**Young's modulus, Debye temperature and elastic constant C11 of crystals that contain ruthenium**

This section reports calculated Young's modulus, Debye temperature and elastic constant C11 for 12 crystals that contain ruthenium. All values come from MACE-MPA-0 calculations carried out in MACE.

| crystal | structure | Young's modulus (GPa) | elastic Debye temperature (K) | C11 (GPa) |
|---|---|---|---|---|
| VRuGe2 | Heusler | 54.7 | 207.04 | 213 |
| CaRu2AsP | I4mm | 128.4 | 352.06 | 213 |
| Sr2RuPbO6 | P4/mmm | 154.2 | 407.80 | 228 |
| TiRuTe | half-Heusler | 137.9 | 315.98 | 237 |
| TiNi3Ru3Mo | P4mm | 239.7 | 430.08 | 303 |
| Ru4Si3Sn | R3 | 232.7 | 441.43 | 321 |
| Ta3Ru2W | P4/mmm | 219.8 | 300.03 | 345 |
| Al3NiIrRu | P3m1 | 237.3 | 444.93 | 351 |
| AlRu | CsCl type | 298.6 | 543.29 | 355 |
| Mn3FeRu12 | Im-3m | 377.5 | 513.18 | 400 |
| TiRuMo2N4 | P3m1 | 383.1 | 651.73 | 517 |
| RuSi | CsCl type | 316.7 | 536.85 | 549 |

At 383.1 GPa, the Young's modulus of TiRuMo2N4 exceeds that of every other entry, and at 54.7 GPa, the Young's modulus of VRuGe2 is below all the rest. Taken as a whole, the table suggests that a higher Young's modulus usually accompanies a higher elastic constant C11. One departure from the trend involves Ta3Ru2W and TiNi3Ru3Mo. The elastic constant C11 is 345 GPa for Ta3Ru2W and 303 GPa for TiNi3Ru3Mo, whereas the Young's modulus is 219.8 GPa and 239.7 GPa respectively, so the Young's modulus of Ta3Ru2W is lower despite its higher elastic constant C11. Calculations of this kind do not show whether all of these crystals can be made, and some exist only on paper.